# Sheets that contain sulfur, calculated energy above the bulk, maximum atomic spin moment and density of states near the Fermi level

The 12 sheets that contain sulfur in the table come with their energy above the bulk, maximum atomic spin moment and density of states near the Fermi level. These are PBE+D3(BJ) results from GPAW.

| crystal | form | energy above the bulk (J/m²) | max. spin moment of an atom (μB) | DOS within 0.2 eV of the Fermi level (states/eV per atom) |
|---|---|---|---|---|
| VSnSeS3 | 2 layers | 0.41 | 0.90 | 0.466 |
| VSnSe3S | 2 layers | 0.47 | 0.92 | 0.472 |
| NbVS4 | 2 layers | 0.58 | 0.94 | 0.492 |
| NbVSnS6 | single layer | 0.48 | 0.95 | 0.405 |
| Hf2VS6 | single layer | 0.44 | 0.98 | 0.473 |
| VSn2S6 | single layer | 0.37 | 0.98 | 0.362 |
| VPtSe3S | single layer | 0.60 | 1.00 | 0.444 |
| Hf2VSe2S4 | 2 layers | 0.48 | 1.10 | 0.482 |
| VSn2Se4S2 | single layer | 0.41 | 1.16 | 0.511 |
| NiPSeS2 | 2 layers | 0.39 | 1.18 | 0.374 |
| NiPS3 | 2 layers | 0.39 | 1.24 | 0.249 |
| VCrS4 | 2 layers | 0.57 | 1.84 | 0.552 |

We see no clear pattern between energy above the bulk and maximum atomic spin moment in this set. The largest maximum atomic spin moment in the table belongs to VCrS4, at 1.84 μB. The smallest belongs to VSnSeS3, at 0.90 μB.